# A computational survey of distance to the site's neighbours and substitution energy in point defects in crystals that contain germanium

Using PBEsol within GPAW 26.7.0, we calculated the distance to the site's neighbours and substitution energy of 8 point defects in crystals that contain germanium. The results are collected in the table.

```
crystal,crystal structure,defect,mean distance to neighbours (Å),substitution energy (eV)
SiGe7,P3m1,"In-doped, cell of 32 atoms",2.55,0.572
Si3Ge7,R3m,"As-doped, cell of 30 atoms",2.49,0.554
SiGe3,P6_3mc,"As-doped, −1.6% biaxial strain in the (0001) plane, cell of 32 atoms",2.45,0.519
Si5Ge3,Pm,"P-doped, cell of 32 atoms",2.36,0.336
Si2Ge,P3m1,"P-doped, cell of 48 atoms",2.39,0.250
Ge,P6_3/mmc,"Sn-doped, cell of 36 atoms",2.60,0.209
SrGaGeH,P3m1,"La-doped, cell of 36 atoms",2.40,-0.216
GeBiSbTe4,–,"Hf-doped, sheet, cell of 28 atoms",2.89,-0.942
```

The present results reveal no clear association between distance to the site's neighbours and substitution energy. The mean substitution energy is 0.446 eV for the 5 crystals that contain silicon and -0.316 eV for all others. The substitution energy ranges from -0.942 eV for Hf-doped GeBiSbTe4 to 0.572 eV for In-doped SiGe7.

The defects considered are neutral. Their energies are given for atoms exchanged with the pure elements.